This table gives calculated volume per atom, shear modulus, maximum zone-centre phonon frequency without LO shift and bulk modulus for 13 crystals of four elements. The calculations used PET-OMat-S and were run in UPET 0.3.1.

| crystal | structure | volume per atom (Å³) | shear modulus (GPa) | max. phonon at Γ, no LO shift (cm⁻¹) | bulk modulus (GPa) |
|---|---|---|---|---|---|
| BaYSiH | P-6m2 | 25.24 | 19.1 | 679.4 | 41.94 |
| Ga3In2As4P | R3m | 25.55 | 31.1 | 312.6 | 55.20 |
| AlAgHg2S4 | I-42m | 24.20 | 18.4 | 400.8 | 55.47 |
| MgBeCd2S4 | P3m1 | 22.43 | 15.4 | 587.9 | 57.41 |
| AlFeAsN | P3m1 | 15.79 | 20.6 | 648.8 | 76.85 |
| NiCuSbAs | P3m1 | 17.10 | 28.8 | 244.1 | 99.23 |
| LaFe2BiO6 | R3 | 12.70 | 62.4 | 644.4 | 120.02 |
| MnFe2Ni8Pt | P4mm | 11.54 | 94.4 | 276.1 | 126.04 |
| V2Pd2Si3Ge | Pm | 14.92 | 68.7 | 396.2 | 141.70 |
| Ti4AlSiC2 | P-6m2 | 13.48 | 113.1 | 635.6 | 147.85 |
| CoNiMo2Si2 | R-3m | 14.66 | 27.7 | 288.8 | 179.24 |
| ZrHf5CN5 | Cm | 11.90 | 146.1 | 613.0 | 246.87 |
| Zr2HfTi2N5 | Immm | 11.13 | 134.8 | 574.3 | 251.45 |

- Among these crystals, ZrHf5CN5 shows the highest shear modulus (146.1 GPa), while MgBeCd2S4 shows the lowest (15.4 GPa).
- There is a general tendency for the volume per atom to be smaller when the shear modulus is higher.
- The tendency does not hold for Ga3In2As4P and MgBeCd2S4: Ga3In2As4P has the higher shear modulus of the two, 31.1 GPa against 15.4 GPa, but its volume per atom, 25.55 Å³, is larger than that of MgBeCd2S4, 22.43 Å³.

Calculations of this kind do not show whether all of these crystals can be made, and some of them exist only on paper.